The densities of states near the Fermi level of crystals that contain tin

In this section we turn to 13 crystals that contain tin, whose densities of states near the Fermi level were calculated with PBE using SIESTA 5.4.2 and are set out in the table below. All structures had first been relaxed with PBEsol, and the present calculations were carried out on these relaxed structures. The column of mean atomic masses is derived from the formulae and does not depend on the calculations.

| crystal | mean atomic mass (u) | DOS within 0.2 eV of the Fermi level (states/eV per atom) |
|---|---|---|
| GeSn (P3m1) | 95.67 | 0.117 |
| Si3GeSnC3 (R3m) | 38.95 | 0.124 |
| Ag3Sn (Pmmn) | 110.58 | 0.254 |
| Cu3Sn (Pmmn) | 77.34 | 0.257 |
| Cu2AgSn (Pmn2_1) | 88.42 | 0.279 |
| CuAgSn (I4/mmm) | 96.71 | 0.324 |
| CuAg3Sn2 (Immm) | 104.10 | 0.333 |
| WSnSe5 (I4mm) | 99.63 | 0.413 |
| Ti2SnBrN3 (P4/mmm) | 48.05 | 0.455 |
| Mg3Sn (P6_3/mmc) | 47.91 | 0.462 |
| MnCu2Sn (Ama2) | 75.19 | 0.680 |
| LuNi4Sn (F-43m) | 88.08 | 0.855 |
| Nb3Sn (Pm-3n) | 99.36 | 1.432 |

No clear connection between the density of states near the Fermi level and the mean atomic mass can be made out in this table.